### On the formation energies of crystals that contain caesium

Calculations with r2SCAN in GPAW yield the formation energies of 9 crystals that contain caesium, which the table collects. Mean atomic masses are given by the formula of each crystal and are not calculated results.

```
crystal               structure  mean atomic mass (u)  formation energy (eV/atom)
Cs4CdNi3F12                R-3m                 52.41                      -2.618
Cs2NaLaCl6               P4/mmm                 64.04                      -2.429
CsSnBr3        cubic perovskite                 98.27                      -1.480
Cs2AgAuBr3Cl3              Fmm2                 91.67                      -1.253
Cs3Sb2I9                  P-3m1                127.45                      -1.204
CsAg2BrCl2                 Cmcm                 83.24                      -1.136
Cs2O                       R-3m                 93.94                      -1.109
Cs4Sn3S3                   Fmm2                 98.40                      -0.740
CsInSe                     Cmcm                108.90                      -0.594
```

The formation energy and the mean atomic mass mostly rise together: crystals with a higher formation energy usually show a higher mean atomic mass. CsAg2BrCl2 and CsSnBr3 go against this tendency: CsAg2BrCl2 has the higher formation energy of the two (-1.136 eV/atom against -1.480 eV/atom), yet its mean atomic mass, 83.24 u, is lower than that of CsSnBr3, 98.27 u. The highest formation energy in the table belongs to CsInSe, the lowest formation energy to Cs4CdNi3F12.